Consider the 7 single layers in the table below, whose band gap and electron affinity have been obtained from LAK calculations run in VASP. The crystal structures used here had been relaxed beforehand with another method, r2SCAN+D3(BJ).

| crystal | band gap (eV) | electron affinity (eV) |
|---|---|---|
| GaSe | 2.93 | 3.177 |
| SiP | 2.44 | 3.729 |
| InBr3 | 3.89 | 3.835 |
| MoS2 | 1.82 | 4.346 |
| BiIO | 2.11 | 4.458 |
| ZrSeS | 1.09 | 5.189 |
| ZrPtSn2Se8 | 0.82 | 5.310 |

As a rule, though not without exceptions, a larger electron affinity goes together with a smaller band gap in this table. A case that runs against it is InBr3, whose electron affinity of 3.835 eV exceeds the 3.177 eV of GaSe, while its band gap of 3.89 eV is larger than the value for GaSe, 2.93 eV. The band gap is largest for InBr3, at 3.89 eV, and smallest for ZrPtSn2Se8, at 0.82 eV. Among the crystals, 3 contain selenium. Their mean band gap is 1.61 eV, against 2.56 eV for the others.